Calculated Young's modulus, bulk modulus and mean nearest-neighbour distance of crystals of space group Fm-3m that contain aluminium

For 16 crystals of space group Fm-3m that contain aluminium, the Young's modulus, bulk modulus and mean nearest-neighbour distance were calculated with PBEsol using VASP, and the results are given below.

| crystal | Young's modulus (GPa) | bulk modulus (GPa) | mean nearest-neighbour distance (Å) |
|---|---|---|---|
| Sr2NbAlO6 | 280 | 180.63 | 2.083 |
| NbAlPb2O6 | 245 | 185.64 | 2.098 |
| LuScAl2O6 | 356 | 220.46 | 1.963 |
| Ca2TaAlO6 | 276 | 189.30 | 2.049 |
| Ca2NbAlO6 | 272 | 186.01 | 2.047 |
| AlRe3 | 280 | 321.12 | 2.649 |
| Ca3Al | 40 | 28.10 | 3.393 |
| Rb2KAlF6 | 51 | 42.88 | 2.143 |
| Ba2NbAlO6 | 261 | 173.71 | 2.136 |
| LaAl2BiO6 | 326 | 206.43 | 2.037 |
| Ca2AlSbO6 | 268 | 177.55 | 2.050 |
| Nb3Al | 21 | 170.63 | 2.810 |
| Ba2AlSbO6 | 256 | 162.15 | 2.136 |
| LaYAl2O6 | 353 | 212.27 | 2.018 |
| LaLuAl2O6 | 352 | 213.86 | 2.013 |
| Y6AlGaC2 | 157 | 83.28 | 2.611 |

The highest bulk modulus in the table belongs to AlRe3 (321.12 GPa), the lowest to Ca3Al (28.10 GPa). Crystals with a higher bulk modulus mostly have a higher Young's modulus as well, though not without exception. AlRe3 has a higher bulk modulus than LaYAl2O6 (321.12 GPa against 212.27 GPa), yet its Young's modulus is lower: 280 GPa against 353 GPa. Another counterexample is found in NbAlPb2O6 and Ba2NbAlO6. With 185.64 GPa, NbAlPb2O6 has a higher bulk modulus than Ba2NbAlO6 with 173.71 GPa, while its Young's modulus (245 GPa) is lower than that of Ba2NbAlO6 (261 GPa). Replacing one element by the next in its group lowers the bulk modulus at each step: Ca2NbAlO6 186.01 GPa, Sr2NbAlO6 180.63 GPa, Ba2NbAlO6 173.71 GPa. For the 11 crystals that contain oxygen, the mean bulk modulus comes to 191.64 GPa. The remaining crystals average 129.20 GPa. With 173.71 GPa and 170.63 GPa, the bulk modulus of Ba2NbAlO6 and Nb3Al is almost equal. Their Young's modulus differs clearly, 261 GPa for Ba2NbAlO6 and 21 GPa for Nb3Al.

Calculations like these do not tell whether every listed crystal can be made. Some have never been made and exist only on paper.